**Point defects in crystals that contain oxygen: gap between filled and empty levels and defect formation energy**

Here we collect 15 point defects in crystals that contain oxygen and list their gap between filled and empty levels and defect formation energy. All values were calculated with r2SCAN, using VASP.

| crystal | crystal structure | defect | gap between filled and empty levels (eV) | defect formation energy (eV) |
|---|---|---|---|---|
| InGaZnO4 | R3m | Ag interstitial, cell of 29 atoms | 0.000 | 5.14 |
| Cu3AgO2 | R-3m | Ag vacancy, cell of 23 atoms | 0.000 | 0.67 |
| SrMoO4 | I4_1/a | O interstitial, cell of 25 atoms | 3.490 | 1.34 |
| KPd2O3 | R-3m | O vacancy, cell of 23 atoms | 0.201 | 2.44 |
| BaTiSi3O9 | P-6c2 | Li interstitial, cell of 29 atoms | 0.163 | -0.26 |
| HfO2 | Pca2_1 | O interstitial, cell of 25 atoms | 4.122 | 7.72 |
| Li2NiO2 | Immm | Li vacancy, cell of 44 atoms | 0.000 | 2.88 |
| AlGa3O6 | R3 | Ga-on-Al antisite, cell of 40 atoms | 4.114 | 3.24 |
| CaCl2O4 | – | O vacancy, sheet, cell of 27 atoms | 3.208 | 0.34 |
| Ga2CdO4 | spinel | Ga vacancy, cell of 27 atoms | 0.000 | 9.50 |
| Y2ScAlO6 | R-3 | Al vacancy, cell of 39 atoms | 0.000 | 13.16 |
| BiFeO3 | R3c | O vacancy, cell of 39 atoms | 0.787 | 3.94 |
| Mg4SiSnO8 | F-43m | Sn-on-Mg antisite, cell of 28 atoms | 1.032 | 6.00 |
| TaGa2SbO8 | Cmmm | Ga vacancy, cell of 23 atoms | 0.586 | 10.64 |
| Sc2GaInO6 | Cm | O vacancy (next to 2 Ga), cell of 29 atoms | 2.960 | 5.36 |

The defect formation energy and the gap between filled and empty levels of these crystals do not follow each other in any clear way.

We consider only neutral defects, with energies given for exchange of atoms with the pure elements.